Here we have 6 point defects in crystals that contain tin, and for each one the table lists the maximum gap near the Fermi level and maximum atomic spin moment, all calculated with PBEsol in CP2K.

\begin{tabular}{lrrrr}
\hline
crystal & crystal structure & defect & max. gap near the Fermi level (eV) & max. spin moment of an atom (μB) \\
\hline
TiCd2SnO6 & R3 & Ga-doped, cell of 40 atoms & 2.149 & 0.1 \\
SiGeSn2O8 & C2 & Sb-doped, cell of 24 atoms & 1.427 & 0.4 \\
SnSiO4 & Cmmm & 12.5\% N & 0.844 & 1.0 \\
ZrSiGeSnO8 & Pm & 6.25\% N & 0.783 & 1.0 \\
ZrSn3S8 & R-3m & P-doped, cell of 24 atoms & 0.462 & 0.4 \\
Cu2ZnSnS4 & I-4 & Cr-doped, cell of 32 atoms & 0.251 & 2.6 \\
\hline
\end{tabular}

- On the whole, maximum atomic spin moment and maximum gap near the Fermi level pull in opposite directions, in the sense that crystals whose maximum atomic spin moment is larger mostly have a smaller maximum gap near the Fermi level.
- One exception is SnSiO4 with 12.5% N against P-doped ZrSn3S8: SnSiO4 with 12.5% N has the larger maximum atomic spin moment (1.0 μB against 0.4 μB), yet its maximum gap near the Fermi level is larger, 0.844 eV against 0.462 eV.
- If we look down the maximum gap near the Fermi level column, Ga-doped TiCd2SnO6 has the largest maximum gap near the Fermi level, 2.149 eV, while Cr-doped Cu2ZnSnS4 has the smallest maximum gap near the Fermi level, 0.251 eV.